Point defects in crystals that contain oxygen: gap between filled and empty levels, distance to the site's neighbours and change in volume per atom

All the values in the table below come from calculations, not measurements: PBEsol in VASP was used to work out the gap between filled and empty levels, distance to the site's neighbours and change in volume per atom of 7 point defects in crystals that contain oxygen.

| crystal | crystal structure | defect | gap between filled and empty levels (eV) | mean distance to neighbours (Å) | change in volume (%) |
|---|---|---|---|---|---|
| MgTiO3 | R-3 | Al-doped, cell of 40 atoms | 0.000 | 1.954 | -1.168 |
| AlAgO2 | P6_3/mmc | In-doped, cell of 32 atoms | 1.358 | 2.103 | 4.097 |
| FeSbO3 | R3c | Zn-doped, cell of 30 atoms | 0.000 | 2.072 | -5.291 |
| SiO2 | P3_221 | 16.7% Sb | 0.272 | 1.989 | 5.917 |
| ZrO2 | P4_2/nmc | Ag-doped, cell of 24 atoms | 0.150 | 2.071 | 1.414 |
| NaReO4 | I4_1/a | 12.5% N | 0.217 | 1.795 | 0.278 |
| SrTiO3 | cubic perovskite | Ta-doped, cell of 35 atoms | 0.000 | 1.972 | 1.616 |

There is a tendency here: the larger the change in volume per atom, the larger the gap between filled and empty levels. It does not hold for every pair. Compared with NaReO4 with 12.5% N, Ta-doped SrTiO3 has the larger change in volume per atom (1.616 % against 0.278 %), yet its gap between filled and empty levels of 0.000 eV is smaller than the 0.217 eV of NaReO4 with 12.5% N.